# Calculated density, formation energy and volume per atom for crystals that contain aluminium

The rows hold 8 crystals that contain aluminium. Their density, formation energy and volume per atom are calculated values, obtained with PET-OMat-S in UPET.

| crystal | structure | density (g/cm³) | formation energy (eV/atom) | volume per atom (Å³) |
|---|---|---|---|---|
| AlIn5As6 | Cm | 5.09 | -0.264 | 28.54 |
| AlIn2AsP2 | Imm2 | 4.30 | -0.342 | 25.32 |
| Al2In2As3N | R3m | 4.72 | -0.175 | 22.98 |
| AlGa3As3N | Pmm2 | 4.97 | -0.293 | 19.84 |
| HfAl | P4/mmm | 9.08 | -0.352 | 18.80 |
| Al2Rh | antifluorite | 5.15 | -0.678 | 16.86 |
| MnAlPd2 | I4/mmm | 8.31 | -0.600 | 14.72 |
| Al3Cu4 | R-3m | 5.85 | -0.005 | 13.60 |

At the top for density stands HfAl, with 9.08 g/cm³. At the bottom stands AlIn2AsP2, with 4.30 g/cm³. Where the volume per atom is larger, the density is mostly lower. One exception is AlIn5As6. Its volume per atom is larger than that of Al2In2As3N, 28.54 Å³ against 22.98 Å³. Yet its density is higher, 5.09 g/cm³ against 4.72 g/cm³. Larger volume per atom, yet higher density: this holds for AlIn5As6 compared with Al2In2As3N because its atoms are heavier, 87.6 u against 65.3 u. Density is mass per atom over volume per atom. HfAl and Al3Cu4 likewise go against the tendency. With 18.80 Å³, HfAl has the larger volume per atom of the two. Al3Cu4 has 13.60 Å³. Yet the density of HfAl, 9.08 g/cm³, is higher than that of Al3Cu4, 5.85 g/cm³. The density of HfAl exceeds that of Al3Cu4, though HfAl has the larger volume per atom. Its atoms weigh 102.7 u on average, against 47.9 u. Since density is mean atomic mass divided by volume per atom, that is the whole reason. Of the crystals, 4 contain arsenic. Their mean density is 4.77 g/cm³, against 7.10 g/cm³ for the others.